The table below lists the surface energy and density of states near the Fermi level of 13 films with (111) faces, all calculated with PBEsol in GPAW.

<table>
<tr><th>crystal</th><th>crystal structure</th><th>film</th><th>surface energy (J/m²)</th><th>DOS within 0.2 eV of the Fermi level (states/eV per atom)</th></tr>
<tr><td>CaCd3(111)</td><td>Cu3Au type</td><td>10.5 Å</td><td>0.57</td><td>0.6</td></tr>
<tr><td>Ag(111)</td><td>fcc</td><td>14.0 Å</td><td>0.99</td><td>0.3</td></tr>
<tr><td>Au(111)</td><td>fcc</td><td>14.2 Å</td><td>0.99</td><td>0.3</td></tr>
<tr><td>YGa3(111)</td><td>Cu3Au type</td><td>12.2 Å</td><td>1.05</td><td>0.4</td></tr>
<tr><td>Ge(111)</td><td>Pm-3m</td><td>6.2 Å</td><td>1.05</td><td>0.8</td></tr>
<tr><td>LiCd(111)</td><td>Fd-3m</td><td>15.3 Å</td><td>1.22</td><td>0.5</td></tr>
<tr><td>Ru3Sb(111)</td><td>Cu3Au type</td><td>9.0 Å</td><td>1.41</td><td>1.6</td></tr>
<tr><td>Cu(111)</td><td>fcc</td><td>8.3 Å</td><td>1.60</td><td>0.3</td></tr>
<tr><td>ZnPt3(111)</td><td>Cu3Au type</td><td>8.9 Å</td><td>1.71</td><td>1.0</td></tr>
<tr><td>Ni3Ge(111)</td><td>Cu3Au type</td><td>6.1 Å</td><td>1.91</td><td>1.3</td></tr>
<tr><td>Mn3Ge(111)</td><td>Cu3Au type</td><td>4.1 Å</td><td>1.94</td><td>1.0</td></tr>
<tr><td>MnNi3(111)</td><td>Cu3Au type</td><td>8.1 Å</td><td>2.44</td><td>1.3</td></tr>
<tr><td>Co3Mo(111)</td><td>Cu3Au type</td><td>6.1 Å</td><td>2.95</td><td>1.3</td></tr>
</table>

A higher surface energy mostly comes with a higher density of states near the Fermi level in this table, though not in every case. Exceptions exist. Take Cu(111): its surface energy, 1.60 J/m², is higher than that of CaCd3(111), 0.57 J/m². Yet its density of states near the Fermi level, 0.3 states/eV per atom, is lower than that of CaCd3(111), 0.6 states/eV per atom.